Fermi velocity and density of states near the Fermi level of crystals of three elements

Calculated Fermi velocity and density of states near the Fermi level for 9 crystals of three elements. Method PBEsol, program SIESTA. Input structures: relaxed with PBE. The mean atomic mass needs no calculation and is given from the formula.

| crystal | mean Fermi velocity (×10⁵ m/s) | mean atomic mass (u) | DOS within 0.2 eV of the Fermi level (states/eV per atom) |
|---|---|---|---|
| NbRuN2 (P4/mmm) | 3.939 | 55 | 0.553 |
| TiNbRu2 (P4/mmm) | 3.318 | 86 | 0.800 |
| ZnGeSb2 (R3m) | 4.993 | 95 | 0.227 |
| RbMnTe2 (I-4m2) | 3.769 | 99 | 0.408 |
| Ni2SiGe (Pmm2) | 5.720 | 55 | 0.323 |
| B2SbN (R3m) | 4.308 | 39 | 0.198 |
| Fe2NiRu (P4/mmm) | 1.845 | 68 | 1.667 |
| LiMoN2 (R3m) | 3.009 | 33 | 0.628 |
| Fe2CoNi (P2/m) | 2.669 | 57 | 0.963 |

The highest density of states near the Fermi level belongs to Fe2NiRu (1.667 states/eV per atom) and the lowest to B2SbN (0.198 states/eV per atom). Where the density of states near the Fermi level is higher, the Fermi velocity is mostly lower.

Ni2SiGe and B2SbN go against the trend. Density of states near the Fermi level: 0.323 states/eV per atom and 0.198 states/eV per atom. Fermi velocity: 5.720 ×10⁵ m/s and 4.308 ×10⁵ m/s, so the Fermi velocity of Ni2SiGe is higher. The 3 crystals that contain ruthenium average 1.007 states/eV per atom in density of states near the Fermi level. The others average 0.458 states/eV per atom.